Calculated work function and density of states near the Fermi level of films that contain ruthenium

Here we have 8 films that contain ruthenium. For each one the table gives the work function and density of states near the Fermi level. These are calculated values, from r2SCAN runs in the unnamed plane-wave code. All structures had already been relaxed with PBEsol. The calculations here used those structures.

```
crystal            crystal structure    film  work function (eV)  DOS within 0.2 eV of the Fermi level (states/eV per atom)
Ni2RuSi6(001)                   Immm   5.8 Å                5.02                                                        0.4
LiIn2Ru(110)                 Heusler   6.8 Å                4.32                                                        0.5
Mn2PtRuP2(100)                Pmn2_1   5.4 Å                4.62                                                        0.6
YRu2Si2(100)                  I4/mmm   8.3 Å                4.45                                                        0.6
CoRuSi2(001)                    P2_1   4.6 Å                4.54                                                        0.6
TaNb3Ru4(010)                   Cmmm  17.8 Å                4.43                                                        0.8
TiNbAl2Ru4(11-20)               R-3m   4.3 Å                4.60                                                        0.8
IrRu(100)                       C2/m   8.8 Å                5.36                                                        1.1
```

In this set, IrRu(100) has the highest density of states near the Fermi level: 1.1 states/eV per atom. Ni2RuSi6(001) lies at the other end, with 0.4 states/eV per atom. Now compare density of states near the Fermi level and work function. In this table there is no clear relation between them. Look at the 3 crystals that contain silicon. On average their density of states near the Fermi level is 0.5 states/eV per atom. For all the others it is 0.8 states/eV per atom.